I calculated the mean nearest-neighbour distance, net spin moment per atom and density of 8 crystals of three elements with r2SCAN. The program used was VASP 6.6.1. The results are collected in the table. The calculations did not produce the mean atomic mass. It was worked out from the formula.

| crystal | structure | mean nearest-neighbour distance (Å) | net moment per atom (μB) | density (g/cm³) | mean atomic mass (u) |
|---|---|---|---|---|---|
| CrHO2 | Pnma | 1.39 | 0.75 | 4.334 | 21 |
| CrPtO2 | C2/m | 1.98 | 0.00 | 10.385 | 70 |
| SrRuO3 | Pnma | 2.09 | 0.40 | 6.508 | 47 |
| Cr2CuS4 | spinel | 2.29 | 0.73 | 4.132 | 42 |
| FeCo2Ge | Heusler | 2.47 | 1.50 | 8.817 | 62 |
| AlCo2Ru | Heusler | 2.52 | 1.19 | 8.265 | 61 |
| FeCo2Pt | Heusler | 2.54 | 1.83 | 12.114 | 92 |
| Cr3NiSb4 | P-3m1 | 2.71 | 1.30 | 7.168 | 88 |

The largest net spin moment per atom in the table belongs to FeCo2Pt (1.83 μB). The smallest net spin moment per atom belongs to CrPtO2 (0.00 μB). In most cases, a larger net spin moment per atom goes with a larger mean nearest-neighbour distance. One exception can be seen when CrHO2 is compared with SrRuO3. CrHO2 has the larger net spin moment per atom, 0.75 μB against 0.40 μB. But its mean nearest-neighbour distance is smaller, 1.39 Å against 2.09 Å. The mean net spin moment per atom differs between two groups. It is 0.38 μB for the 3 crystals that contain oxygen. It is 1.31 μB for the others.